**Computed density and effective hole mass of crystals that contain lithium**

The table lists the density and effective hole mass of 10 crystals that contain lithium, calculated with WC in GPAW. The column for mean atomic mass followed from the composition alone and did not depend on the calculations.

```
crystal        structure  mean atomic mass (u)  density (g/cm³)  hole mass (mₑ)
Li2NbVO6              R3                 25.37              4.2             2.5
Li3BrO             Pm-3m                 23.34              3.1             1.1
LiInO2          I4_1/amd                 38.44              5.8             1.0
Li2Ga2SeS3            C2                 41.06              3.3             0.6
Ba2NaLiPd2H6       P-3m1                 43.62              4.8             0.5
LiGaSeS       I2_12_12_1                 46.92              3.6             0.5
Li2Ga2Se3S            C2                 52.79              3.9             0.5
BaLiPdH3        P6_3/mmc                 42.29              4.9             0.4
LiGaSe2            I-42d                 58.65              4.2             0.4
LiSbS2              P3m1                 48.21              3.2             0.1
```

Among these crystals, the effective hole mass was largest for Li2NbVO6, with 2.5 mₑ, and smallest for LiSbS2, with 0.1 mₑ. The data showed a general tendency for the effective hole mass to be smaller where the mean atomic mass was higher. Against this tendency, the mean atomic mass of Li2Ga2Se3S (52.79 u) exceeded that of BaLiPdH3 (42.29 u), while the effective hole mass of Li2Ga2Se3S, at 0.5 mₑ, was larger than that of BaLiPdH3, at 0.4 mₑ. For the 3 crystals that contain oxygen, the mean effective hole mass came to 1.5 mₑ. For the remaining crystals it came to 0.4 mₑ.